# Crystals that contain indium: minimum direct gap, mean nearest-neighbour distance and density

Using VASP with rev-vdW-DF2, we computed the minimum direct gap, mean nearest-neighbour distance and density of 11 crystals that contain indium. The table gives the values. Unlike the other columns, the mean atomic mass followed directly from the formula.

```json
[
  {"crystal": "AlIn7S8 (Cm)", "minimum direct gap (eV)": 0.861, "mean atomic mass (u)": 67.95, "mean nearest-neighbour distance (Å)": 2.4914, "density (g/cm³)": 4.33},
  {"crystal": "GaInP2 (P-4m2)", "minimum direct gap (eV)": 0.743, "mean atomic mass (u)": 61.62, "mean nearest-neighbour distance (Å)": 2.4358, "density (g/cm³)": 4.42},
  {"crystal": "InS (R3m)", "minimum direct gap (eV)": 0.612, "mean atomic mass (u)": 73.44, "mean nearest-neighbour distance (Å)": 2.5433, "density (g/cm³)": 4.59},
  {"crystal": "Ga3InSe3S (P3m1)", "minimum direct gap (eV)": 0.464, "mean atomic mass (u)": 74.12, "mean nearest-neighbour distance (Å)": 2.4939, "density (g/cm³)": 4.88},
  {"crystal": "GaIn3Se2S2 (R3m)", "minimum direct gap (eV)": 0.329, "mean atomic mass (u)": 79.53, "mean nearest-neighbour distance (Å)": 2.5664, "density (g/cm³)": 4.91},
  {"crystal": "GaIn3Se4 (Pm)", "minimum direct gap (eV)": 0.167, "mean atomic mass (u)": 91.26, "mean nearest-neighbour distance (Å)": 2.5979, "density (g/cm³)": 5.31},
  {"crystal": "InGeBiS4 (R3m)", "minimum direct gap (eV)": 0.189, "mean atomic mass (u)": 74.95, "mean nearest-neighbour distance (Å)": 2.6311, "density (g/cm³)": 5.38},
  {"crystal": "GaInO2 (Pna2_1)", "minimum direct gap (eV)": 1.442, "mean atomic mass (u)": 54.14, "mean nearest-neighbour distance (Å)": 1.9837, "density (g/cm³)": 5.59},
  {"crystal": "Ga7InN8 (Cmm2)", "minimum direct gap (eV)": 0.951, "mean atomic mass (u)": 44.68, "mean nearest-neighbour distance (Å)": 1.9264, "density (g/cm³)": 6.23},
  {"crystal": "AlIn3O6 (R3)", "minimum direct gap (eV)": 1.777, "mean atomic mass (u)": 46.74, "mean nearest-neighbour distance (Å)": 2.0041, "density (g/cm³)": 6.61},
  {"crystal": "TaInPb2O6 (Pmm2)", "minimum direct gap (eV)": 2.712, "mean atomic mass (u)": 80.62, "mean nearest-neighbour distance (Å)": 2.0640, "density (g/cm³)": 9.24}
]
```

Crystals with a larger minimum direct gap mostly had a smaller mean nearest-neighbour distance, though not in every case. TaInPb2O6 and Ga7InN8 went against the tendency. The minimum direct gap was larger for TaInPb2O6 (2.712 eV) than for Ga7InN8 (0.951 eV), while the mean nearest-neighbour distance of TaInPb2O6 (2.0640 Å) was larger than that of Ga7InN8 (1.9264 Å). The 3 crystals that contain oxygen had a mean minimum direct gap of 1.977 eV, the others one of 0.539 eV. TaInPb2O6 came out with the largest minimum direct gap, 2.712 eV, while GaIn3Se4 had the smallest minimum direct gap, 0.167 eV.